### The maximum zone-centre phonon frequency without LO shift, minimum optical phonon frequency and mean nearest-neighbour distance of crystals that contain nickel

The maximum zone-centre phonon frequency without LO shift, minimum optical phonon frequency and mean nearest-neighbour distance of 7 crystals that contain nickel were computed with rev-vdW-DF2. CP2K was used for all runs, and the table shows the results.

| crystal | max. phonon at Γ, no LO shift (cm⁻¹) | min. optical phonon at Γ (cm⁻¹) | mean nearest-neighbour distance (Å) |
|---|---|---|---|
| TiNiSi (half-Heusler) | 336.71 | 294.5 | 2.41 |
| Al2Ni (CdI2 type) | 348.37 | 165.7 | 2.47 |
| NiCu2 (I4/mmm) | 253.41 | 173.2 | 2.51 |
| NiSb2 (Pnnm) | 230.51 | 78.1 | 2.58 |
| TiNiSn (half-Heusler) | 242.00 | 215.9 | 2.58 |
| NiTe2 (CdI2 type) | 210.63 | 81.8 | 2.62 |
| NiHg4 (Im-3m) | 200.20 | 36.3 | 2.66 |

Crystals with a higher maximum zone-centre phonon frequency without LO shift mostly have a smaller mean nearest-neighbour distance. Al2Ni and TiNiSi go against this. Al2Ni has a higher maximum zone-centre phonon frequency without LO shift (348.37 cm⁻¹ against 336.71 cm⁻¹), yet its mean nearest-neighbour distance is larger (2.47 Å against 2.41 Å). The mean nearest-neighbour distance is largest for NiHg4 (2.66 Å) and smallest for TiNiSi (2.41 Å).